Density and volume per atom computed for a set of crystals of space group Pm-3m that contain tantalum

We calculated the density and volume per atom of 14 crystals of space group Pm-3m that contain tantalum with PBE. The runs were done in VASP. The table below collects the results.

```json
[
  {"crystal": "TaH4", "density (g/cm³)": 10.3, "volume per atom (Å³)": 5.97},
  {"crystal": "Ta3H8", "density (g/cm³)": 10.8, "volume per atom (Å³)": 7.68},
  {"crystal": "Ta3N4", "density (g/cm³)": 12.5, "volume per atom (Å³)": 11.35},
  {"crystal": "Ta4H3", "density (g/cm³)": 15.2, "volume per atom (Å³)": 11.36},
  {"crystal": "NaTa3O3", "density (g/cm³)": 12.2, "volume per atom (Å³)": 11.91},
  {"crystal": "Ta3SnO4", "density (g/cm³)": 12.0, "volume per atom (Å³)": 12.52},
  {"crystal": "Ta4O", "density (g/cm³)": 15.5, "volume per atom (Å³)": 15.82},
  {"crystal": "Ta3S4Br", "density (g/cm³)": 9.1, "volume per atom (Å³)": 17.15},
  {"crystal": "TaBe3Al", "density (g/cm³)": 4.4, "volume per atom (Å³)": 17.58},
  {"crystal": "Ti3Ta5", "density (g/cm³)": 11.0, "volume per atom (Å³)": 19.81},
  {"crystal": "Ta3AgSi3", "density (g/cm³)": 8.5, "volume per atom (Å³)": 20.47},
  {"crystal": "Li3Ta2Sb3", "density (g/cm³)": 7.1, "volume per atom (Å³)": 21.81},
  {"crystal": "TaBr3F", "density (g/cm³)": 6.6, "volume per atom (Å³)": 21.97},
  {"crystal": "Rb3TaTe3", "density (g/cm³)": 3.6, "volume per atom (Å³)": 53.54}
]
```

Among these crystals, the density is highest for Ta4O (15.5 g/cm³). It is lowest for Rb3TaTe3 (3.6 g/cm³). In most cases, the crystals with a larger volume per atom have a lower density. An exception appears for Ta4O and TaH4. Their volumes per atom are 15.82 Å³ and 5.97 Å³, so the volume per atom of Ta4O is larger. Their densities are 15.5 g/cm³ and 10.3 g/cm³, so the density of Ta4O is higher. Of Ta4O and TaH4, Ta4O has the larger volume per atom, yet it is the denser of the two. Its atoms are heavier on average, 148.0 u against 37.0 u. Density is the mean atomic mass divided by the volume per atom. The heavier atoms of Ta4O therefore account for the difference. Averaged over the 3 crystals that contain oxygen, the density is 13.2 g/cm³. The other crystals give a mean of 9.0 g/cm³.